Crystals that contain bromine: volume per atom and band gap

Quantum ESPRESSO 7.5 calculations at the PBEsol level gave the volume per atom and band gap of the 8 crystals that contain bromine listed here. Unlike the other columns, the mean atomic mass follows directly from the formula.

```
crystal	volume per atom (Å³)	mean atomic mass (u)	band gap (eV)
Ca2BrF3 (R3m)	17.48	36.2	4.614
K4BrCl3 (Im-3m)	27.01	42.8	4.672
MnNiBr4 (P4/nbm)	22.88	72.2	0.000
RbCuAgBr4 (P4_2/mmc)	33.91	82.4	0.000
Cs2CuAsBr6 (P4/mmm)	29.52	88.4	0.000
Cs2SeBr6 (Fm-3m)	33.70	91.6	1.719
Cs3BiSbBr9 (P3m1)	37.39	103.5	2.089
RbPbBr3 (Pnma)	34.60	106.5	2.684
```

- The largest volume per atom belongs to Cs3BiSbBr9, the smallest to Ca2BrF3.
- Crystals with a larger volume per atom mostly have a higher mean atomic mass.
- Compare K4BrCl3 and MnNiBr4: the volume per atom is 27.01 Å³ against 22.88 Å³, the mean atomic mass 42.8 u against 72.2 u, so K4BrCl3 combines a larger volume per atom with a mean atomic mass that is lower.

With PBEsol, calculated band gaps tend to fall short of measured ones. Calculations of this kind do not show whether all of these crystals can be made, and some exist only on paper.